This table covers mean nearest-neighbour distance and band gap for 20 films that contain lithium. The numbers come from calculations. They were run in the unnamed code with PBE.

```
crystal           crystal structure                     film  mean nearest-neighbour distance (Å)  band gap (eV)
LiZr3Hf2(11-20)                   –  10 Å, Li at the surface                                 3.06           0.00
LiNbO3(10-11)                   R-3                    8.7 Å                                 1.89           3.68
Li3Cu3Sb2(100)                    –   9 Å, Li at the surface                                 2.60           0.00
LiNi2Sn(110)                Heusler                    6.4 Å                                 2.48           0.00
Li2TaSbO6(11-20)                R-3                    7.8 Å                                 1.92           2.13
Li5Zn7Ag2P7(110)                  –  14 Å, Ag at the surface                                 2.47           0.58
LiGaTe2(11-20)                  R3m                   19.8 Å                                 2.61           0.28
LiCuS(11-20)               P6_3/mmc                    7.8 Å                                 2.30           2.24
Li2AuP(0001)               P6_3/mmc                   15.6 Å                                 2.53           0.00
Li5Zn7Cu2P7(110)                  –  14 Å, Cu at the surface                                 2.44           0.57
Li4GaNi5(110)                  P4/m                   13.2 Å                                 2.44           0.00
Li2S(110)              antifluorite                   10.1 Å                                 2.42           3.47
LiMgP(10-10)                  P-62m                   11.3 Å                                 2.53           0.64
LiAl3(311)               Cu3Au type                   12.1 Å                                 2.77           0.00
Li2ClF(11-20)                  P3m1                   10.7 Å                                 1.95           5.55
BaLi2GeS4(100)                I-42m                    6.7 Å                                 2.39           2.66
LiZrNbCu(010)                  Pmm2                   19.5 Å                                 2.62           0.00
LiLaTiO4(100)                P4/nmm                    5.6 Å                                 2.00           1.88
Li2NbBiO6(11-20)                R-3                   10.5 Å                                 1.96           0.89
CaLiAs(10-10)                 P-62m                    6.2 Å                                 2.74           0.56
```

A larger band gap mostly goes with a smaller mean nearest-neighbour distance. The link is not strict. Not every pair fits. CaLiAs(10-10) has the larger band gap, 0.56 eV compared with 0.00 eV for LiNi2Sn(110). Its mean nearest-neighbour distance, 2.74 Å, is larger than the 2.48 Å of LiNi2Sn(110). Among these crystals, LiZr3Hf2(11-20) has the largest mean nearest-neighbour distance. LiNbO3(10-11) has the smallest one.